We have now completed PBEsol calculations in VASP for 9 point defects in crystals that contain molybdenum, and the table below gives the resulting density of states near the Fermi level, distance to the site's neighbours and change in volume per atom for each of them.

| crystal | crystal structure | defect | DOS within 0.4 eV of the Fermi level (states/eV per atom) | mean distance to neighbours (Å) | change in volume (%) |
|---|---|---|---|---|---|
| ReMoO6 | P4mm | 4.17% F | 0.2 | 2.0041 | 0.580 |
| MoC | WC type | 5.56% Mn | 0.2 | 2.1266 | -1.198 |
| WMo3N4 | P-3m1 | Ti-doped, cell of 32 atoms | 0.4 | 2.1797 | -0.424 |
| MoSiC2 | P3m1 | 16.7% P | 0.5 | 2.2470 | 7.201 |
| W2MoSi6 | Fmmm | As-doped, cell of 27 atoms | 0.2 | 2.6442 | 0.893 |
| AlMoSi | P3_212 | In-doped, cell of 27 atoms | 0.5 | 2.7416 | 1.788 |
| IrMo3 | Pm-3n | Ru-doped, cell of 32 atoms | 1.1 | 2.7554 | -0.083 |
| WMo | Pmmm | 25% Zr | 0.5 | 2.7957 | 3.373 |
| Ta3WMo3 | R3m | Ti-doped, −2.25% biaxial strain in the (0001) plane, cell of 28 atoms | 0.5 | 2.9168 | -0.332 |

The table suggests that a higher density of states near the Fermi level goes, more often than not, with a larger distance to the site's neighbours. Against this trend, Ti-doped WMo3N4 combines a higher density of states near the Fermi level than As-doped W2MoSi6 (0.4 states/eV per atom versus 0.2 states/eV per atom) with a distance to the site's neighbours that is smaller (2.1797 Å versus 2.6442 Å). The distance to the site's neighbours ranges from 2.0041 Å for ReMoO6 with 4.17% F up to 2.9168 Å for Ti-doped Ta3WMo3.